## Work function and density of states near the Fermi level of films that contain titanium: calculated values

Calculations with PBE in the unnamed code gave the work function and density of states near the Fermi level for 8 films that contain titanium, which are tabulated below.

```
crystal         crystal structure    film  work function (eV)  DOS within 0.2 eV of the Fermi level (states/eV per atom)
TiAl(110)                  P4/mmm   8.0 Å                 4.0                                                        1.1
TiAl4(11-20)                 R-3m   4.4 Å                 4.0                                                        0.7
TiH2(111)                fluorite  15.3 Å                 4.1                                                        0.7
TiNb3N4(11-20)              P-6m2   5.9 Å                 4.0                                                        0.6
TiNiGe2(010)               Pmn2_1  11.8 Å                 4.0                                                        0.6
TiNbInC(11-20)              P-6m2   7.9 Å                 3.6                                                        0.6
HfTiCN(11-20)                 R3m   4.7 Å                 3.5                                                        0.3
LiTiO2(100)              I4_1/amd   6.1 Å                 2.4                                                        0.2
```

Of the crystals listed, TiH2(111) had the largest work function (4.1 eV) and LiTiO2(100) the smallest (2.4 eV). Across the table, the work function and the density of states near the Fermi level mostly increased together. One deviation concerned TiH2(111) and TiAl(110). Although TiH2(111) had the larger work function, with 4.1 eV against 4.0 eV, its density of states near the Fermi level (0.7 states/eV per atom) was lower than that of TiAl(110) (1.1 states/eV per atom).